Here you will find 13 crystals that contain lead, each with its effective hole mass and volume per atom. None of these values are measured. They come from r2SCAN calculations run in VASP.

```
crystal             structure  hole mass (mₑ)  volume per atom (Å³)
ZrTiPb2O6               Fm-3m            0.48                 13.25
ZnBePbSe3                P3m1            0.44                 24.94
HfTiPb2O6                P4mm            0.55                 13.45
Mg3Zn2Pb3S8              C2/m            0.38                 20.95
SrTi2PbO6              P4/mmm            0.51                 12.11
PbS                  P6_3/mmc            0.30                 32.43
Hf2SnPb3O9               Amm2            0.77                 14.07
CdPbTeSe                 P3m1            0.45                 36.56
CdPbSe2                I4/mcm            0.29                 25.42
LiPbBr3      cubic perovskite            0.16                 40.89
Au2SiPbS4                I222            0.60                 24.14
HfSi3PbO9               P-6c2            1.15                 13.65
Ge6SnPbTe8                 Cm            0.22                 29.58
```

The effective hole mass ranges from 0.16 mₑ for LiPbBr3 to 1.15 mₑ for HfSi3PbO9. The effective hole mass and the volume per atom mostly move in opposite directions: a larger effective hole mass usually comes with a smaller volume per atom. Hf2SnPb3O9 and ZrTiPb2O6 are an example where the tendency fails: the effective hole mass of Hf2SnPb3O9 is larger (0.77 mₑ against 0.48 mₑ), and still its volume per atom, 14.07 Å³, is larger than the 13.25 Å³ found for ZrTiPb2O6. The mean effective hole mass is 0.82 mₑ among the 3 crystals that contain hafnium and 0.38 mₑ among the others.